The table below lists the longitudinal speed of sound, bulk modulus and band gap of 9 crystals of four elements, all calculated with PBEsol in the unnamed plane-wave code.

| crystal | structure | longitudinal speed of sound (km/s) | bulk modulus (GPa) | band gap (eV) |
|---|---|---|---|---|
| ZrHf2CN2 | P3m1 | 6.653 | 263 | 0.0 |
| ZrTaCo4Si4 | Cmmm | 6.817 | 216 | 0.0 |
| Y3Sc2AlN6 | C2/m | 8.206 | 186 | 0.2 |
| TaNbGa2O8 | Cm | 6.715 | 185 | 3.7 |
| Sr4GeSnO8 | C2/m | 6.181 | 126 | 2.8 |
| Ga3BAs3N | Cm | 5.157 | 84 | 0.0 |
| Th2BrN2Cl | P4mm | 3.953 | 76 | 2.3 |
| K2MgZnF6 | Fm-3m | 6.003 | 76 | 5.6 |
| Mg2ZnCdS4 | P3m1 | 5.160 | 62 | 1.9 |

The bulk modulus spans from 62 GPa for Mg2ZnCdS4 up to 263 GPa for ZrHf2CN2. As a rule of thumb for this set, the higher the bulk modulus, the higher the longitudinal speed of sound, with some exceptions. One exception is ZrHf2CN2. Its bulk modulus is higher than that of Y3Sc2AlN6 (263 GPa against 186 GPa), yet its longitudinal speed of sound is lower (6.653 km/s against 8.206 km/s). Measured band gaps are usually larger than those calculated with PBEsol.